This table lists the work function and surface energy of 10 films that contain tin, calculated with r2SCAN in the unnamed code.

| crystal | crystal structure | film | work function (eV) | surface energy (J/m²) |
|---|---|---|---|---|
| InSnBi(100) | I4mm | 9.0 Å | 4.1 | 0.3 |
| Cu2SnTe3(100) | Imm2 | 8.6 Å | 5.1 | 0.4 |
| InSn(10-10) | NiAs type | 4.0 Å | 4.2 | 0.5 |
| Mg3Sn(0001) | P6_3/mmc | 12.9 Å | 3.6 | 0.5 |
| NiIrSn4(101) | P4/mmm | 7.2 Å | 4.3 | 0.7 |
| Pt2Sn3(0001) | P6_3/mmc | 19.5 Å | 4.0 | 0.8 |
| Cu2AgSn(001) | Cmcm | 11.0 Å | 4.5 | 0.9 |
| Pd3Sn(311) | Cu3Au type | 6.0 Å | 4.5 | 1.5 |
| ZrHfSn(10-10) | P-62m | 20.0 Å | 3.9 | 1.9 |
| ZrPtSn(110) | half-Heusler | 11.3 Å | 4.2 | 1.9 |

Among these, Cu2SnTe3(100) has the largest work function (5.1 eV) and Mg3Sn(0001) has the smallest work function (3.6 eV). In this table, the surface energy and the work function don't seem to be related in any clear way.